The table below lists the ionisation energy and surface energy of 17 films that contain caesium. All values were calculated with PBEsol in GPAW 26.7.0.

| crystal | crystal structure | film | ionisation energy (eV) | surface energy (J/m²) |
|---|---|---|---|---|
| CsHF2(100) | I4/mcm | 6.1 Å | 7.6 | 0.159 |
| CsBr(110) | CsCl type | 12.0 Å | 5.2 | 0.151 |
| CsF(110) | rock salt | 12.6 Å | 5.2 | 0.261 |
| Cs2HfCl6(111) | Fm-3m | 17.9 Å | 6.8 | 0.060 |
| CsReN2F2(001) | C2/c | 6.1 Å | 5.4 | 0.186 |
| Cs2NaBr3(11-20) | P-3m1 | 9.5 Å | 5.5 | 0.142 |
| Cs2GeCl6(111) | Fm-3m | 11.8 Å | 6.5 | 0.073 |
| Cs2PtBr6(110) | Fm-3m | 15.0 Å | 6.3 | 0.106 |
| Cs2CuAuO2(010) | C2/m | 11.6 Å | 2.4 | 0.214 |
| Cs2SnI6(111) | Fm-3m | 20.0 Å | 5.6 | 0.062 |
| CsYHgSe3(110) | Cmcm | 12.2 Å | 5.2 | 0.355 |
| CsTlP2S6(100) | Imm2 | 10.6 Å | 5.7 | 0.099 |
| Cs2SnI4Br2(110) | Imm2 | 13.2 Å | 5.7 | 0.057 |
| Cs5RbCl6(10-10) | P-3m1 | 4.2 Å | 4.9 | 0.210 |
| CsCl(110) | CsCl type | 11.5 Å | 5.4 | 0.166 |
| CsSO2F(010) | Pnma | 12.6 Å | 6.4 | 0.159 |
| CsCdBr3(10-10) | P6_3/mmc | 6.6 Å | 5.7 | 0.082 |

The ionisation energy ranges from 2.4 eV for Cs2CuAuO2(010) to 7.6 eV for CsHF2(100). In general, the ionisation energy falls as the surface energy rises, though not in every case.

CsHF2(100) and Cs2SnI6(111) run against this tendency. CsHF2(100) has the higher surface energy (0.159 J/m² against 0.062 J/m²), yet its ionisation energy is higher (7.6 eV against 5.6 eV). The surface energy hardly separates Cs2CuAuO2(010) (0.214 J/m²) from Cs5RbCl6(10-10) (0.210 J/m²). The ionisation energy does, with 2.4 eV against 4.9 eV.